The data set contains 14 films that contain nickel. For each, the net spin moment per atom and density of states near the Fermi level were calculated with r2SCAN+rVV10, using the unnamed code. The crystal structures were relaxed beforehand with PBE.

| crystal | crystal structure | film | net moment per atom (μB) | DOS within 0.2 eV of the Fermi level (states/eV per atom) |
|---|---|---|---|---|
| Ni3Ir(11-20) | R-3m | 6.5 Å | 0.802 | 1.1 |
| NiPdRh(0001) | – | 14 Å, Ni at the surface | 0.852 | 1.1 |
| FeCoNi(11-20) | P3m1 | 6.3 Å | 1.873 | 0.9 |
| HfCo2Ni2As2(001) | – | 8 Å, Co at the surface | 0.536 | 0.8 |
| Fe3CoNiPd(010) | Amm2 | 7.4 Å | 2.007 | 0.8 |
| MnCo2Ni(110) | Pmm2 | 8.2 Å | 2.013 | 0.8 |
| Fe2CoNi(010) | Cm | 3.8 Å | 2.196 | 0.8 |
| Fe4Ni(110) | I4/m | 13.5 Å | 2.481 | 0.8 |
| FeNi(101) | P4/mmm | 8.2 Å | 1.816 | 0.7 |
| HfFe2Ni2As2(001) | – | 8 Å, Fe at the surface | 0.896 | 0.7 |
| MnFeNi(110) | I4mm | 6.9 Å | 2.450 | 0.7 |
| TiZn2Ni2Au(110) | P4mm | 8.4 Å | 0.051 | 0.6 |
| Fe3Co2Ni(11-20) | P-3m1 | 8.0 Å | 2.242 | 0.6 |
| Ga2Fe3Ni3(111) | – | 8 Å, Ni at the surface | 1.198 | 0.5 |

Values of the net spin moment per atom lie between 0.051 μB, for TiZn2Ni2Au(110), and 2.481 μB, for Fe4Ni(110). Within the present data, the net spin moment per atom gives little indication of the density of states near the Fermi level. Of the crystals listed, 9 contain iron. Their mean net spin moment per atom is 1.907 μB, against 0.851 μB for the remainder.